## Computed values of Poisson's ratio and volume per atom for crystals that contain silicon

This table presents the Poisson's ratio and volume per atom of 15 crystals that contain silicon. The values were computed with SevenNet-0 using SevenNet.

```
crystal	Poisson's ratio	volume per atom (Å³)
Ni3RuSi4 (Pm)	0.3768	12.643
Pd2SiGe (Pmc2_1)	0.4137	15.748
FeNiSiGe (P2_1)	0.3734	11.931
Si2Ge3Sn (Imm2)	0.3497	24.075
CdSi2SnO7 (C2)	0.3264	12.400
Ru6Si2B (P-62m)	0.4614	12.524
HfSiSn2O8 (Immm)	0.3040	11.464
Na8TiSiO8 (P1)	0.2766	13.891
Mg2SiSnN4 (P2_1)	0.2827	12.494
CoNi4Pt3Si8 (Cm)	0.3861	13.379
AlRu2Si (P4/mmm)	0.3704	12.994
ZnAg2SiS4 (I-42m)	0.3720	21.349
NbSiC2 (P3m1)	0.3658	12.316
VW3Si8 (Immm)	0.3564	13.495
Ni8Si7Ge (Pm)	0.3934	12.368
```

Knowing the Poisson's ratio of a crystal in the table gives little indication of its volume per atom. The volume per atom is largest for Si2Ge3Sn, with 24.075 Å³, and smallest for HfSiSn2O8, with 11.464 Å³. A similar Poisson's ratio does not imply a similar volume per atom: FeNiSiGe and ZnAg2SiS4 have Poisson's ratios of 0.3734 and 0.3720 but volumes per atom of 11.931 Å³ and 21.349 Å³.